**Films that contain fluorine compared by band gap, electron affinity and ionisation energy**

The table lists the band gap, electron affinity and ionisation energy of 12 films that contain fluorine, all calculated with LDA in GPAW. Before these calculations, all structures were relaxed with a different method, PBE.

\begin{tabular}{lrrrrr}
\hline
crystal & crystal structure & film & band gap (eV) & electron affinity (eV) & ionisation energy (eV) \\
\hline
LiAgF2(100) & Pmn2\_1 & 9.4 Å & 1.0 & 5.31 & 6.3 \\
NaInF4(11-20) & R-3m & 7.8 Å & 3.9 & 4.53 & 8.5 \\
Al4As3F3(010) & Cm & 7.9 Å & 1.8 & 3.98 & 5.7 \\
SrCa2Br2F4(110) & – & 10 Å, Br at the surface & 3.9 & 3.86 & 7.8 \\
KAlF4(100) & I-4m2 & 11.0 Å & 5.9 & 3.25 & 9.1 \\
YTeF(100) & P4/nmm & 6.1 Å & 1.2 & 3.15 & 4.4 \\
SnF2(001) & P4\_12\_12 & 8.5 Å & 4.0 & 1.99 & 5.9 \\
SrPbF4(11-20) & R-3m & 8.4 Å & 4.7 & 1.98 & 6.7 \\
RbAlF4(100) & P4/mbm & 10.4 Å & 5.6 & 1.90 & 7.5 \\
SrCa2F6(110) & – & 10 Å, F at the surface & 6.4 & 1.86 & 8.2 \\
KYF4(11-20) & – & 8 Å, K at the surface & 6.3 & 1.66 & 8.0 \\
BaClF(100) & P4/nmm & 11.1 Å & 4.9 & 1.45 & 6.4 \\
\hline
\end{tabular}

Crystals with a larger electron affinity mostly have a smaller band gap. Compare KAlF4(100) and SrPbF4(11-20): the electron affinity is 3.25 eV for KAlF4(100) and 1.98 eV for SrPbF4(11-20), while the band gap is 5.9 eV and 4.7 eV. Against the tendency, the band gap of KAlF4(100) is larger. LiAgF2(100) reaches the largest electron affinity in the table (5.31 eV), while BaClF(100) has the smallest (1.45 eV).